Take 11 crystals that contain ruthenium. Their degree of spin polarisation near the Fermi level, net spin moment per atom and density of states near the Fermi level, as listed below, were obtained from PBE calculations in VASP 6.6.1. One column is different. The mean atomic mass comes from the formula, not from the calculations.

| crystal | degree of spin polarisation (%) | net moment per atom (μB) | mean atomic mass (u) | DOS within 0.2 eV of the Fermi level (states/eV per atom) |
|---|---|---|---|---|
| MnPdPtRu (Pmmm) | 31 | 0.720 | 114.38 | 1.1 |
| CoRu4 (P-3m1) | 11 | 0.288 | 92.64 | 0.9 |
| NiAgRu (Fmm2) | 20 | 0.445 | 89.21 | 1.5 |
| Zn2RhRu (Heusler) | 47 | 0.232 | 83.69 | 1.3 |
| NbRuPb2O6 (P4/mmm) | 50 | 0.109 | 70.44 | 0.3 |
| ZrRuPb2O6 (R3m) | 97 | 0.200 | 70.27 | 0.3 |
| KHf2RuO6 (C2/m) | 99 | 0.100 | 59.31 | 0.4 |
| SrRuS3 (cubic perovskite) | 37 | 0.534 | 56.97 | 0.7 |
| BaSrRu2O6 (I-42m) | 27 | 0.372 | 52.31 | 0.4 |
| Sr2RuSnO6 (I4/m) | 100 | 0.200 | 49.10 | 0.4 |
| Rb2RuF6 (P-3m1) | 100 | 0.222 | 42.89 | 0.7 |

- MnPdPtRu has the largest net spin moment per atom here, 0.720 μB. KHf2RuO6 has the smallest, 0.100 μB.
- The degree of spin polarisation near the Fermi level and the net spin moment per atom tend to go opposite ways. A higher degree of spin polarisation near the Fermi level usually comes with a smaller net spin moment per atom. There can be exceptions.
- Compare MnPdPtRu with CoRu4. The degree of spin polarisation near the Fermi level is 31 % for MnPdPtRu and 11 % for CoRu4. The net spin moment per atom is 0.720 μB for MnPdPtRu and 0.288 μB for CoRu4. So here the trend breaks, since the net spin moment per atom of MnPdPtRu is larger.
- 5 of the crystals contain oxygen. Their average net spin moment per atom comes to 0.196 μB. The other crystals average 0.407 μB.